## Maximum atomic spin moment and Drude plasma energy of crystals of the CsCl type

We calculated the maximum atomic spin moment and Drude plasma energy of 8 crystals of the CsCl type with PBE, using Quantum ESPRESSO. The table collects the results.

| crystal | max. spin moment of an atom (μB) | Drude plasma energy (eV) |
|---|---|---|
| FeMo | 2.067 | 5.65 |
| VRu | 0.590 | 6.15 |
| MnPd | 3.975 | 6.57 |
| GaCo | 0.094 | 4.15 |
| FeCo | 2.830 | 6.55 |
| VFe | 1.222 | 5.38 |
| FePd | 3.154 | 5.95 |
| ZrV | 1.677 | 5.34 |

Crystals with a higher Drude plasma energy mostly have a larger maximum atomic spin moment too. FeMo and VRu are one counterexample. The Drude plasma energy of VRu (6.15 eV) is higher than that of FeMo (5.65 eV), but the maximum atomic spin moment of VRu (0.590 μB) is smaller than that of FeMo (2.067 μB).